Calculated values of densities follow for 7 crystals that contain indium. Method: SevenNet-l3i5. Program: SevenNet. The column of mean atomic mass needs no calculation, only the formula.

```
crystal       structure  density (g/cm³)  mean atomic mass (u)
ScZn2Al2InO8         Pm              4.9                    34
Ti3InN            Pm-3m              6.1                    54
AlGa2In2P5          R3m              4.0                    55
ZnIn2S4          spinel              4.5                    60
In4SbAsP2           R3m              5.0                    90
Zr2InC         P6_3/mmc              6.9                    77
ScGaIn2O6         P-6m2              5.8                    44
```

There is no clear relation between the mean atomic mass and the density in this table. The density ranges from 4.0 g/cm³ for AlGa2In2P5 to 6.9 g/cm³ for Zr2InC. Ti3InN (54 u) and AlGa2In2P5 (55 u) are close in mean atomic mass, yet their density values, 6.1 g/cm³ and 4.0 g/cm³, differ clearly.